### Gap between filled and empty levels, maximum atomic spin moment and maximum shift of a host atom of hydrogen interstitials

The table below lists the gap between filled and empty levels, maximum atomic spin moment and maximum shift of a host atom of 8 hydrogen interstitials, all calculated with PBE in VASP.

```
crystal   crystal structure                            defect  gap between filled and empty levels (eV)  max. spin moment of an atom (μB)  max. shift of a host atom (Å)
WO3               ReO3 type  H interstitial, cell of 33 atoms                                      0.11                              0.38                          0.005
Al2O3                  C2/m  H interstitial, cell of 31 atoms                                      1.27                              0.24                          0.072
CuScO2                 R-3m  H interstitial, cell of 29 atoms                                      0.10                              0.19                          0.149
RbLuO2                 R-3m  H interstitial, cell of 29 atoms                                      0.00                              0.06                          0.193
VF2                P4_2/mnm  H interstitial, cell of 25 atoms                                      0.50                              2.69                          0.322
Li2VAlO4               P2/m  H interstitial, cell of 33 atoms                                      0.00                              2.05                          0.349
GaP             zinc blende  H interstitial, cell of 33 atoms                                      0.00                              0.14                          0.508
AlSb            zinc blende  H interstitial, cell of 33 atoms                                      0.00                              0.17                          0.664
```

Where the gap between filled and empty levels is larger, the maximum shift of a host atom is usually smaller. The H interstitial in VF2 and the H interstitial in CuScO2 do not fit the pattern. The gap between filled and empty levels of the H interstitial in VF2, 0.50 eV, is larger than that of the H interstitial in CuScO2, 0.10 eV, but its maximum shift of a host atom is larger: 0.322 Å versus 0.149 Å.